# A comparison of effective hole mass and effective electron mass in crystals of four elements

For this report, 6 crystals of four elements were studied. Their effective hole mass and effective electron mass, as calculated with PBEsol+D3 in GPAW, are shown in the table. Before these calculations, the crystal structures were relaxed with PBE+D3(BJ), which is another method.

| crystal | structure | hole mass (mₑ) | electron mass (mₑ) |
|---|---|---|---|
| GaIn3Se3S | P3m1 | 0.137 | 0.079 |
| BiSbTeSe2 | R3m | 0.112 | 0.124 |
| Ga4Te2SeS | P3m1 | 0.257 | 0.137 |
| NaAuICl | Pmm2 | 1.162 | 0.213 |
| BiSbTe2S | R3m | 0.179 | 0.249 |
| Al4Te2SeS | P3m1 | 0.372 | 0.425 |

Looking at the effective hole mass, the two ends of the range are NaAuICl with 1.162 mₑ and BiSbTeSe2 with 0.112 mₑ. On the whole, the effective hole mass tends to be larger where the effective electron mass is larger. An exception is BiSbTeSe2: its effective electron mass is larger than that of GaIn3Se3S (0.124 mₑ against 0.079 mₑ), yet its effective hole mass is smaller (0.112 mₑ against 0.137 mₑ).